Calculations with HSEsol in VASP were carried out for 10 point defects in crystals that contain aluminium. The table lists the resulting maximum atomic spin moment and maximum gap near the Fermi level. Before these calculations, all structures were relaxed with r2SCAN.

| crystal | crystal structure | defect | max. spin moment of an atom (μB) | max. gap near the Fermi level (eV) |
|---|---|---|---|---|
| Al3GaSb2As2 | Pm | Sb vacancy (site 1 of 2), cell of 31 atoms | 0.2 | 0.298 |
| Al4SbAs2P | I-4 | As vacancy (site 2 of 2), cell of 31 atoms | 0.0 | 0.566 |
| AlGa2InAs4 | P-4m2 | As vacancy (next to 2 Ga and 2 In), cell of 63 atoms | 0.1 | 0.715 |
| AlAs | zinc blende | Al vacancy, cell of 53 atoms | 0.3 | 0.904 |
| Li3AlH6 | R-3 | Hg-doped, cell of 40 atoms | 0.1 | 2.595 |
| GaAl3N4 | Pm | C-doped, cell of 32 atoms | 0.3 | 3.057 |
| AlBN2 | P3m1 | 25% Si | 0.1 | 3.342 |
| AlGaO3 | R32 | Al vacancy, cell of 39 atoms | 0.6 | 3.991 |
| Sc2AlGaO6 | R3 | Sc vacancy (site 2 of 2), cell of 39 atoms | 0.6 | 4.292 |
| Al2SiO5 | P-1 | Al vacancy (site 4 of 4), cell of 31 atoms | 0.7 | 5.226 |

As a rule, where the maximum gap near the Fermi level was larger, the maximum atomic spin moment was larger too. AlBN2 with 25% Si and the Al vacancy in AlAs went against this trend. AlBN2 with 25% Si had the larger maximum gap near the Fermi level of the two (3.342 eV against 0.904 eV), yet its maximum atomic spin moment was smaller: 0.1 μB against 0.3 μB. The maximum gap near the Fermi level ranged from 0.298 eV for the Sb vacancy in Al3GaSb2As2 to 5.226 eV for the Al vacancy in Al2SiO5.